Calculated values of maximum atomic spin moment and volume per atom for crystals of space group Pmm2 that contain cobalt

We calculated the maximum atomic spin moment and volume per atom of 8 crystals of space group Pmm2 that contain cobalt with PBEsol in the unnamed plane-wave code. The table reports the results. The column of mean atomic masses is taken from the formulas rather than computed.

| crystal | max. spin moment of an atom (μB) | volume per atom (Å³) | mean atomic mass (u) |
|---|---|---|---|
| Co5CuSn2 | 1.2 | 12.551 | 74.5 |
| MnFe2Co8Pt | 2.6 | 10.944 | 69.4 |
| TaAl3Co6Ni2 | 1.4 | 11.584 | 61.1 |
| Ti2TaAl3Co6 | 0.3 | 12.388 | 59.3 |
| MnFe2Co3Ni6 | 2.8 | 10.637 | 58.0 |
| Fe2Co3Ni | 2.5 | 10.689 | 57.9 |
| Co5PdSi5Ge | 0.5 | 11.650 | 51.2 |
| Ti2Al3Co | 0.3 | 14.433 | 39.3 |

Where the volume per atom is larger, the maximum atomic spin moment is usually smaller. Compare Co5CuSn2 with Ti2TaAl3Co6. The volume per atom is 12.551 Å³ for Co5CuSn2 and 12.388 Å³ for Ti2TaAl3Co6. The maximum atomic spin moment, however, is 1.2 μB for Co5CuSn2 and 0.3 μB for Ti2TaAl3Co6, so it is larger for Co5CuSn2. At 14.433 Å³, the volume per atom of Ti2Al3Co is the largest in the table. At the other end stands MnFe2Co3Ni6, with 10.637 Å³. The calculations leave open whether each of these crystals can be made. Some exist only as proposals on paper.